Substitution energy and density of states near the Fermi level of nitrogen-doped crystals

The table below lists the substitution energy and density of states near the Fermi level of 14 nitrogen-doped crystals, calculated with PBE in the unnamed code.

```
crystal	crystal structure	defect	substitution energy (eV)	DOS within 0.4 eV of the Fermi level (states/eV per atom)
Be3CuO4	Amm2	N-doped, cell of 32 atoms	5.439	0.326
LiInO	P4/mmm	N-doped, cell of 24 atoms	4.347	0.226
TaWO4	P-42_1m	N-doped, cell of 24 atoms	2.801	0.377
In2CO	P3m1	N-doped, cell of 36 atoms	2.798	0.178
Mo3B	Cmcm	N-doped, cell of 24 atoms	1.218	0.671
TiB	Pnma	N-doped, cell of 32 atoms	0.307	0.505
Si3GeSn2C4	P3m1	N-doped, cell of 40 atoms	0.238	0.128
Si2GeC	P3m1	N-doped, cell of 36 atoms	0.031	0.212
Hf2W2C3	R-3m	N-doped, cell of 28 atoms	-0.636	0.440
TaCrMoC3	P3m1	N-doped, +1% biaxial strain in the (0001) plane, cell of 24 atoms	-0.850	0.452
HfTa3C4	R-3m	N-doped, +3% biaxial strain in the (111) plane, cell of 32 atoms	-1.038	0.323
ZrTa6C7	R-3m	N-doped, cell of 42 atoms	-1.190	0.306
NbSiC2	P3m1	N-doped, cell of 32 atoms	-1.217	0.317
Zr2NbMoC4	C2/m	N-doped, cell of 32 atoms	-1.321	0.340
```

- The lowest substitution energy belongs to N-doped Zr2NbMoC4, at -1.321 eV. The highest belongs to N-doped Be3CuO4, at 5.439 eV.
- Knowing the substitution energy of one of these crystals doesn't tell you much about its density of states near the Fermi level.
- If you separate the 4 crystals that contain oxygen from the others, the mean substitution energy comes to 3.846 eV for them and -0.446 eV for the rest.

The defect energies assume neutral defects, with atoms exchanged with the pure elements.